MACE-MPA-0+D3(BJ) calculations in MACE gave the density and shear modulus listed here for 14 crystals that contain cadmium.

| crystal | structure | density (g/cm³) | shear modulus (GPa) |
|---|---|---|---|
| ZnCdHg2Te4 | Pmm2 | 6.76 | 13.7 |
| CdO | zinc blende | 6.39 | 14.1 |
| Rb2CdSeSO6 | R-3m | 4.35 | 19.9 |
| Ga2CdO4 | spinel | 6.44 | 53.1 |
| Zn5CdTeSeS4 | Cm | 4.84 | 24.5 |
| ZnCdSiO4 | Pmma | 5.71 | 56.3 |
| Sc4ZnCdO8 | F-43m | 4.60 | 59.0 |
| Mg2ZnCd5O8 | Pm | 5.67 | 23.1 |
| Cd3S3O10 | P2_1 | 4.51 | 16.1 |
| Mg2Cd4Te5Se | Cm | 5.04 | 11.2 |
| ZnCd4HgS6 | Pm | 5.16 | 15.1 |
| BeCd2HgS4 | Pmm2 | 5.33 | 19.7 |
| ZnAl4CdO8 | F-43m | 4.87 | 77.2 |
| MgZnCd2S4 | P3m1 | 3.98 | 16.1 |

- The density ranges from 3.98 g/cm³ for MgZnCd2S4 to 6.76 g/cm³ for ZnCdHg2Te4.
- In this table, density and shear modulus show no clear relation.
- With density 4.60 g/cm³ for Sc4ZnCdO8 and 4.51 g/cm³ for Cd3S3O10, the two are close, yet their shear moduli differ clearly: 59.0 GPa against 16.1 GPa.